This page collects calculated volume per atom and formation energy for 14 crystals of four elements. The calculations used PBEsol as implemented in VASP 6.6.1. Unlike the other columns, the mean atomic mass needs no calculation and follows from the formula.

| crystal | mean atomic mass (u) | volume per atom (Å³) | formation energy (eV/atom) |
|---|---|---|---|
| Ca2TaGaN4 (P4mm) | 48 | 13.96 | -0.98 |
| AgSbAsI (Pmc2_1) | 108 | 27.06 | 0.18 |
| Zn4Hg2SeS5 (P3m1) | 75 | 21.69 | -0.55 |
| AlCoNO (Pmc2_1) | 29 | 10.70 | -1.12 |
| Mg6SbAsP2 (C2/m) | 40 | 23.38 | -0.40 |
| Ti3TaZn2Si2 (Cmme) | 64 | 14.58 | -0.39 |
| Ba2La2CuO6 (I4/mmm) | 65 | 16.70 | -2.57 |
| CdPbAsP (I2_12_12_1) | 106 | 27.97 | 0.10 |
| Ca3Hg3As2P (P-62m) | 100 | 22.97 | -0.65 |
| MnCoNi2B4 (Pm) | 34 | 7.75 | -0.42 |
| CdAg2SiSe4 (I-4) | 84 | 25.03 | -0.32 |
| Ti3NbSi2Ge2 (Pmm2) | 55 | 15.40 | -0.49 |
| RbTi2PC (P4mm) | 45 | 22.59 | -0.42 |
| Sr2ScVO6 (I4/m) | 37 | 12.07 | -3.09 |

The largest volume per atom in the table belongs to CdPbAsP (27.97 Å³), the smallest to MnCoNi2B4 (7.75 Å³). The volume per atom mostly follows the mean atomic mass. A crystal whose mean atomic mass is higher usually also has a larger volume per atom. The tendency does not hold for Ti3TaZn2Si2 and Mg6SbAsP2. With a mean atomic mass of 64 u against 40 u, Ti3TaZn2Si2 still has a volume per atom of 14.58 Å³, which is smaller than the 23.38 Å³ of Mg6SbAsP2. Likewise, Ba2La2CuO6 has a higher mean atomic mass than RbTi2PC (65 u against 45 u) but a volume per atom that is smaller (16.70 Å³ against 22.59 Å³). Among the 4 crystals that contain arsenic, the volume per atom averages 25.34 Å³. The other crystals average 16.05 Å³.